# Calculated values of densities for crystals that contain nitrogen

Calculations with r2SCAN in VASP supply the densities of 16 crystals that contain nitrogen, and the table collects the results. Mean atomic mass is included for comparison, but it comes from the formula and not from the calculations.

| crystal | structure | mean atomic mass (u) | density (g/cm³) |
|---|---|---|---|
| Al2InBN4 | Cm | 29.5 | 4.650 |
| TaW2N3 | Cm | 98.4 | 15.669 |
| B2PN | R3m | 16.7 | 3.143 |
| Sc3InN4 | P2/c | 38.2 | 5.389 |
| Ta2VN3 | R32 | 75.8 | 12.418 |
| Pb3BiN | Pm-3m | 168.9 | 10.632 |
| HfTi2N3 | C2/m | 52.7 | 8.498 |
| PNO | Cc | 20.3 | 2.699 |
| Y3Sc2GaN6 | P2/m | 42.5 | 5.428 |
| Ti2CN4 | P-3m1 | 23.4 | 3.692 |
| ScGaIn2N4 | I-4m2 | 50.0 | 7.128 |
| ZrMoN2 | P4/nmm | 53.8 | 8.072 |
| Ti3Ta2VN6 | Amm2 | 53.4 | 9.076 |
| Y3Si6N11 | P4bm | 29.5 | 4.120 |
| Al4SbAs2N | Pmm2 | 49.2 | 4.050 |
| Sc3InN4 | P2_1/m | 38.2 | 5.390 |

If we order the crystals by mean atomic mass, we see that those with a higher mean atomic mass mostly also have a higher density, though not in every case. Al4SbAs2N and Sc3InN4 (P2/c) run against this tendency. Al4SbAs2N has the higher mean atomic mass (49.2 u against 38.2 u), while its density of 4.050 g/cm³ is lower than the 5.389 g/cm³ of Sc3InN4 (P2/c). Comparing Al4SbAs2N with Sc3InN4 (P2/c), we find that Al4SbAs2N is less dense even though its atoms are heavier on average. Its atoms simply take up more room, at 20.171 Å³ against 11.775 Å³, and since density is the mean atomic mass over the volume per atom, this difference in volume outweighs the difference in mass.